Calculated mean nearest-neighbour distance and surface energy of films that contain ruthenium

For 12 films that contain ruthenium we list here the mean nearest-neighbour distance and surface energy, which were obtained from calculations with PBEsol, carried out in VASP 6.6.1.

```
crystal         crystal structure   film  mean nearest-neighbour distance (Å)  surface energy (J/m²)
RuTe2(010)                   Pnnm  6.4 Å                                 2.56                    1.1
RuSb2(010)                   Pnnm  6.7 Å                                 2.56                    1.3
BaRu2As2(101)              I4/mmm  7.8 Å                                 2.59                    1.4
Al4CoRu(11-20)               R-3m  6.1 Å                                 2.41                    1.6
TiAlNiRu(110)                P4mm  6.4 Å                                 2.49                    2.1
RuP(100)                     Pnma  5.5 Å                                 2.30                    2.5
TaNbRu2(110)               P4/mmm  4.3 Å                                 2.60                    2.6
TaRu3(111)             Cu3Au type  4.5 Å                                 2.56                    2.6
RuP2(100)                    Pnnm  7.7 Å                                 2.24                    2.7
IrRu(10-10)                 P-3m1  4.7 Å                                 2.59                    3.0
ZrRuN2(11-20)                R-3m  8.2 Å                                 2.11                    3.1
RuRe(11-20)                  R-3m  9.5 Å                                 2.56                    3.3
```

The largest mean nearest-neighbour distance in the table belongs to TaNbRu2(110) and the smallest to ZrRuN2(11-20), the two values being 2.60 Å and 2.11 Å. In this table the mean nearest-neighbour distance does not follow the surface energy in any evident manner.